**Table of mean nearest-neighbour distance and surface energy: films with (100) faces**

For 8 films with (100) faces, UPET calculations at the PET-OMat-S level give the mean nearest-neighbour distance and surface energy shown below.

| crystal | crystal structure | film | mean nearest-neighbour distance (Å) | surface energy (J/m²) |
|---|---|---|---|---|
| CoNiSi2(100) | Pmn2_1 | 7.9 Å | 2.24 | 1.9 |
| LiFeP(100) | P4/nmm | 7.3 Å | 2.30 | 1.5 |
| CoCuGe2(100) | Pmn2_1 | 8.7 Å | 2.36 | 1.3 |
| CeFeSi(100) | P4/nmm | 4.0 Å | 2.26 | 1.3 |
| CuBiS2(100) | Pnma | 9.2 Å | 2.39 | 0.3 |
| Sc2GeTe4(100) | I-4m2 | 8.9 Å | 2.82 | 0.2 |
| Ag3AsS4(100) | Pmn2_1 | 15.5 Å | 2.33 | 0.2 |
| GeSn4Te5(100) | I4 | 14.7 Å | 2.95 | 0.2 |

A higher surface energy tends to go with a smaller mean nearest-neighbour distance. Against this tendency, the surface energy of CuBiS2(100) exceeds that of Ag3AsS4(100) (0.3 J/m² against 0.2 J/m²), while its mean nearest-neighbour distance is larger: 2.39 Å against 2.33 Å. The mean nearest-neighbour distance is largest for GeSn4Te5(100), at 2.95 Å, and smallest for CoNiSi2(100), at 2.24 Å.